# On the electron affinity and minimum direct gap of films with (11-20) faces

Calculations with PBEsol in GPAW 26.7.0 yield the electron affinity and minimum direct gap of 9 films with (11-20) faces, which the table collects. The structures entering these calculations are those obtained earlier by relaxation with PBE.

```
crystal           crystal structure   film  electron affinity (eV)  minimum direct gap (eV)
SnGeSiC(11-20)                  R3m  3.8 Å                   4.104                      0.9
ZnCdHgSe3(11-20)               P3m1  6.4 Å                   4.355                      1.3
Cd2TeS(11-20)                   R3m  8.9 Å                   4.268                      1.3
TlBiSe2(11-20)                 R-3m  4.3 Å                   3.380                      1.7
Zn2CdTe3(11-20)                P3m1  6.7 Å                   3.651                      1.7
CdTe(11-20)                wurtzite  7.0 Å                   3.813                      1.7
AlGaIn2P4(11-20)               P3m1  8.1 Å                   3.738                      1.8
GaInAsP(11-20)                 P3m1  4.1 Å                   3.594                      1.9
CsRbICl(11-20)                  R3m  7.7 Å                   1.712                      3.4
```

A larger minimum direct gap is, for the most part, accompanied by a smaller electron affinity. The tendency does not hold for AlGaIn2P4(11-20) and TlBiSe2(11-20). Although AlGaIn2P4(11-20) has a larger minimum direct gap (1.8 eV, compared with 1.7 eV), its electron affinity is larger: 3.738 eV against 3.380 eV. The 4 crystals that contain cadmium have a mean electron affinity of 4.022 eV, the others one of 3.306 eV. With 4.355 eV, ZnCdHgSe3(11-20) has the largest electron affinity of all, while the electron affinity of CsRbICl(11-20), 1.712 eV, is the smallest in the table.